**Results table: lattice parameter c and mean nearest-neighbour distance of crystals of space group Ccce**

The table below lists the lattice parameter c and mean nearest-neighbour distance of 12 crystals of space group Ccce, calculated with PBEsol in the unnamed code.

| crystal | c (Å) | mean nearest-neighbour distance (Å) |
|---|---|---|
| AuSn4 | 6.52 | 2.861 |
| In4Au | 6.39 | 2.835 |
| PtSn4 | 6.42 | 2.787 |
| PdSn4 | 6.41 | 2.778 |
| NiSn4 | 6.24 | 2.690 |
| Al4Pd | 5.47 | 2.537 |
| AuSi4 | 5.64 | 2.450 |
| PdSi4 | 5.58 | 2.439 |
| CuSi4 | 5.42 | 2.418 |
| Al4Co | 5.46 | 2.384 |
| Sr3Ir2O7 | 5.47 | 2.107 |
| Bi2SeO6 | 5.72 | 1.956 |

Of all entries, AuSn4 has the largest mean nearest-neighbour distance at 2.861 Å, while Bi2SeO6 has the smallest at 1.956 Å. Mean nearest-neighbour distance and lattice parameter c tend to rise together here, with some exceptions. Compare Al4Pd with Bi2SeO6. The mean nearest-neighbour distance of Al4Pd is larger (2.537 Å against 1.956 Å), yet its lattice parameter c (5.47 Å) is smaller than that of Bi2SeO6 (5.72 Å). Mean nearest-neighbour distance increases at every step of the series NiSn4 2.690 Å, PdSn4 2.778 Å, PtSn4 2.787 Å, where a single element moves down its group.